# Table of minimum direct gap, transverse speed of sound and Poisson's ratio for crystals with the zinc-blende structure

Calculated values of the minimum direct gap, transverse speed of sound and Poisson's ratio for 8 crystals with the zinc-blende structure are collected in the table. The calculations used PBE in SIESTA.

```
crystal	minimum direct gap (eV)	transverse speed of sound (km/s)	Poisson's ratio
SiC	4.52	7.79	0.16
MgS	3.33	3.14	0.34
CdSe	0.60	1.63	0.36
SnC	0.72	3.54	0.21
BP	3.39	7.37	0.13
AlN	4.13	6.10	0.24
BAs	3.33	4.92	0.13
ScN	2.42	3.72	0.36
```

At the top of the range of minimum direct gap is SiC with 4.52 eV. At the bottom is CdSe with 0.60 eV. In most cases, a crystal with a higher transverse speed of sound also has a larger minimum direct gap. ScN goes against this tendency. Its transverse speed of sound is higher than that of MgS (3.72 km/s against 3.14 km/s), yet its minimum direct gap, 2.42 eV, is smaller than the 3.33 eV of MgS.